Table of volume per atom and bulk modulus for crystals of space group R-3m

SevenNet 0.13.0 was used with SevenNet-0 to calculate the volume per atom and bulk modulus of the 15 crystals of space group R-3m tabulated below. Whether each of these crystals can be made is not shown by the calculations, and some of them exist only on paper.

```json
[
  {"crystal": "Fe2NiRu", "volume per atom (Å³)": 11.7, "bulk modulus (GPa)": 177.0},
  {"crystal": "Pb2SeS", "volume per atom (Å³)": 28.6, "bulk modulus (GPa)": 45.6},
  {"crystal": "Mn5Al2", "volume per atom (Å³)": 11.9, "bulk modulus (GPa)": 121.6},
  {"crystal": "Sc4Al2CuIr", "volume per atom (Å³)": 18.4, "bulk modulus (GPa)": 92.0},
  {"crystal": "Ge2SeS", "volume per atom (Å³)": 21.7, "bulk modulus (GPa)": 57.3},
  {"crystal": "Ta3Mo2", "volume per atom (Å³)": 17.2, "bulk modulus (GPa)": 230.1},
  {"crystal": "Fe2CoNi", "volume per atom (Å³)": 11.3, "bulk modulus (GPa)": 162.8},
  {"crystal": "CaTa4Sn3O14", "volume per atom (Å³)": 13.9, "bulk modulus (GPa)": 145.2},
  {"crystal": "WB3", "volume per atom (Å³)": 9.3, "bulk modulus (GPa)": 287.0},
  {"crystal": "YGa4N5", "volume per atom (Å³)": 10.8, "bulk modulus (GPa)": 226.8},
  {"crystal": "MgAg", "volume per atom (Å³)": 19.0, "bulk modulus (GPa)": 54.1},
  {"crystal": "Sn2SeS", "volume per atom (Å³)": 26.4, "bulk modulus (GPa)": 51.2},
  {"crystal": "MgHgO2", "volume per atom (Å³)": 13.9, "bulk modulus (GPa)": 98.0},
  {"crystal": "Zr2SeN", "volume per atom (Å³)": 16.3, "bulk modulus (GPa)": 155.1},
  {"crystal": "BaPbBr2F2", "volume per atom (Å³)": 29.4, "bulk modulus (GPa)": 31.7}
]
```

In most cases, the entries with a higher bulk modulus are those with a smaller volume per atom. One counter-example is Ta3Mo2, whose bulk modulus of 230.1 GPa is higher than the 121.6 GPa of Mn5Al2. Even so, its volume per atom is larger, at 17.2 Å³ compared with 11.9 Å³. Across the set, bulk modulus ranges from 31.7 GPa for BaPbBr2F2 to 287.0 GPa for WB3. The series Ge2SeS 57.3 GPa, Sn2SeS 51.2 GPa, Pb2SeS 45.6 GPa replaces one element by the next member of its group each time, and the bulk modulus decreases throughout. Taking only the 3 crystals that contain sulfur, the mean bulk modulus comes to 51.4 GPa. The other crystals give a mean of 148.4 GPa.